Density of states near the Fermi level and work function, calculated with PBE+SOC in GPAW 26.7.0, for 7 films with (100) faces. Values are below. Before these runs, all structures were relaxed with PBE.

| crystal | crystal structure | film | DOS within 0.2 eV of the Fermi level (states/eV per atom) | work function (eV) |
|---|---|---|---|---|
| Al2WMoSi2(100) | – | 8 Å, Al at the surface | 0.75 | 3.290 |
| Nb2GeSe(100) | Imm2 | 5.2 Å | 1.10 | 4.229 |
| WMoSi2Ge2(100) | – | 8 Å, Ge at the surface | 0.60 | 4.415 |
| NbSiAs(100) | P4/nmm | 10.5 Å | 0.43 | 4.427 |
| WMoSi4(100) | – | 8 Å, Si at the surface | 0.54 | 4.463 |
| WMoSi2As2(100) | – | 8 Å, As at the surface | 0.72 | 4.747 |
| PtMo(100) | Pmma | 11.2 Å | 1.00 | 4.990 |

For work function, PtMo(100) is at the top with 4.990 eV and Al2WMoSi2(100) at the bottom with 3.290 eV. In this table, density of states near the Fermi level does not track work function in any visible way.